# Calculated density of states near the Fermi level and energy above the bulk for sheets that contain molybdenum

Below are density of states near the Fermi level and energy above the bulk of 14 sheets that contain molybdenum. All values were calculated with PBE+D3(BJ) using GPAW 26.7.0.

\begin{tabular}{lrrr}
\hline
crystal & form & DOS within 0.2 eV of the Fermi level (states/eV per atom) & energy above the bulk (J/m²) \\
\hline
TaMoTe2S2 & 2 layers & 0.735 & 0.62 \\
TiMoSe4 & 3 layers & 0.561 & 0.60 \\
TaMoSe4 & 4 layers & 0.560 & 0.66 \\
TiVMo2Te8 & single layer & 0.554 & 0.74 \\
ReMoS4 & single layer & 0.506 & 0.58 \\
ReMo2S6 & 2 layers & 0.505 & 0.60 \\
WMo2SnTe8 & 2 layers & 0.475 & 0.59 \\
Mo3SnTe8 & 2 layers & 0.474 & 0.59 \\
ZrMo3Te5Se3 & 2 layers & 0.444 & 0.64 \\
TiMo3Te8 & 2 layers & 0.416 & 0.70 \\
MoPI & 4 layers & 0.360 & 1.30 \\
Mo2Te3Se & 2 layers & 0.336 & 0.58 \\
MoTe2 & 3 layers & 0.324 & 0.62 \\
W2Mo2Te7S & single layer & 0.301 & 0.59 \\
\hline
\end{tabular}

In this set, energy above the bulk shows no clear dependence on density of states near the Fermi level.